Crystals of two elements: volume per atom and density

The following table holds calculated values. It gives the volume per atom and density for 21 crystals of two elements. The calculations used r2SCAN+rVV10 in VASP 6.6.1.

\begin{tabular}{lrr}
\hline
crystal & volume per atom (Å³) & density (g/cm³) \\
\hline
NbTe2 (R3m) & 27.16 & 7.094 \\
TiO2 (rutile) & 10.39 & 4.256 \\
Si5C7 (Amm2) & 13.31 & 2.335 \\
CsH (rock salt) & 31.31 & 3.552 \\
GaCu2 (I4/mmm) & 12.39 & 8.793 \\
FeSe2 (Pnnm) & 16.30 & 7.258 \\
AlAg (P-3m1) & 16.34 & 6.853 \\
MgCl2 (CdI2 type) & 21.83 & 2.414 \\
BeO (wurtzite) & 6.84 & 3.036 \\
PdBr2 (R-3m) & 23.67 & 6.226 \\
Te2C (Cmce) & 33.65 & 4.396 \\
ZnTe (R-3m) & 27.96 & 5.730 \\
Ge3Sn (Imm2) & 25.45 & 5.491 \\
Hg2Sn (antifluorite) & 27.64 & 10.411 \\
PdS2 (Pa-3) & 17.12 & 5.515 \\
RuB2 (Pmmn) & 8.94 & 7.592 \\
RhGe (Pnma) & 15.02 & 9.706 \\
MoSi2 (P6\_222) & 13.27 & 6.346 \\
Cu3P (P6\_3/mmc) & 12.36 & 7.443 \\
SnTe (Pnma) & 32.37 & 6.317 \\
SiGe (Cm) & 21.30 & 3.926 \\
\hline
\end{tabular}

- The highest density belongs to Hg2Sn. The lowest density belongs to Si5C7.
- No clear link between the volume per atom and the density appears in this table.
- To find the density, divide the mean atomic mass by the volume per atom. If the mass is in u and the volume in Å³, the factor 1.6605 converts the result to g/cm³.
- The mean density is 4.202 g/cm³ for the 3 crystals that contain silicon. It is 6.227 g/cm³ for all other crystals.